Calculations with PBE in SIESTA provided the degree of spin polarisation near the Fermi level, maximum atomic spin moment and density of states near the Fermi level of 16 crystals that contain tungsten, which are presented in the following table. The calculations were performed on structures that had been relaxed with PBEsol beforehand. It should be added that the mean atomic mass follows from the formula alone and is not an outcome of the calculations.

| crystal | mean atomic mass (u) | degree of spin polarisation (%) | max. spin moment of an atom (μB) | DOS within 0.2 eV of the Fermi level (states/eV per atom) |
|---|---|---|---|---|
| TiCo4W (F-43m) | 77.91 | 5.1 | 0.1 | 1.7 |
| Ta2MnCrW2 (C2/m) | 139.42 | 26.1 | 0.9 | 1.1 |
| MnW2Si (Heusler) | 112.68 | 40.3 | 1.9 | 1.0 |
| Co4Ni3W (P-4m2) | 74.46 | 70.5 | 1.8 | 0.9 |
| VWN2 (P3m1) | 65.70 | 49.2 | 0.6 | 0.6 |
| CrWCN (I-4m2) | 65.46 | 20.8 | 2.2 | 0.6 |
| CrW2MoN4 (Cm) | 71.46 | 21.1 | 1.6 | 0.6 |
| Cr2WMoN4 (Pmm2) | 54.98 | 24.9 | 1.4 | 0.6 |
| Mn3Zn4W (P4/mmm) | 76.27 | 11.1 | 3.3 | 0.5 |
| Ba2CoWO6 (Fm-3m) | 61.34 | 100.0 | 2.6 | 0.5 |
| Sr2CoWO6 (Fm-3m) | 51.40 | 99.5 | 2.6 | 0.4 |
| BaMnWSiO6 (F-43m) | 50.02 | 5.8 | 3.9 | 0.4 |
| Nb2CrWN4 (Amm2) | 59.71 | 64.1 | 1.6 | 0.4 |
| Ba2FeWO6 (Fm-3m) | 61.03 | 100.0 | 3.7 | 0.2 |
| Sr2FeWO6 (Fm-3m) | 51.09 | 100.0 | 3.7 | 0.2 |
| Sr2CrWO6 (Fm-3m) | 50.71 | 100.0 | 2.3 | 0.1 |

For most pairs of crystals in the table, the one with the higher density of states near the Fermi level has the smaller maximum atomic spin moment. An exception is BaMnWSiO6. Its density of states near the Fermi level (0.4 states/eV per atom) is higher than that of Sr2CrWO6 (0.1 states/eV per atom), yet its maximum atomic spin moment, 3.9 μB, is larger than the 2.3 μB of Sr2CrWO6. Crystals that contain oxygen, 6 in number, show a mean maximum atomic spin moment of 3.1 μB, while the others show 1.5 μB.